### Table of elastic constant C11 and Debye temperature for crystals that contain copper

Recorded below are the elastic constant C11 and Debye temperature of 14 crystals that contain copper. Every value was calculated with PET-MAD-S 1.6 using UPET.

| crystal | C11 (GPa) | elastic Debye temperature (K) |
|---|---|---|
| Be2AlCuS4 (I-42m) | 127 | 518.6 |
| CuScO2 (R-3m) | 215 | 479.9 |
| Ti3Cu (Pm-3n) | 201 | 431.8 |
| CuH2 (rutile) | 116 | 430.5 |
| Ga2CuSbS2 (I-4m2) | 117 | 304.4 |
| NaCuSnN2 (P-4m2) | 135 | 297.7 |
| GaCuSeS (P3m1) | 100 | 279.7 |
| In2CuAsS2 (I-4m2) | 113 | 263.8 |
| CuAuGe2 (P-3m1) | 134 | 232.7 |
| Cu2AgAsSe4 (I-42m) | 77 | 209.1 |
| MgCu2SnTe4 (I-4) | 58 | 189.8 |
| CuTe (zinc blende) | 77 | 175.2 |
| Cu2HgPbTe4 (I-42m) | 53 | 135.9 |
| CuSn (NiAs type) | 76 | 113.3 |

The highest elastic constant C11 belongs to CuScO2 (215 GPa) and the lowest to Cu2HgPbTe4 (53 GPa). The Debye temperature and the elastic constant C11 broadly go together: crystals whose Debye temperature is higher mostly have a higher elastic constant C11. The tendency fails for CuH2 relative to CuAuGe2: the Debye temperature is higher for CuH2 (430.5 K, as against 232.7 K), whereas the elastic constant C11 is lower (116 GPa, as against 134 GPa).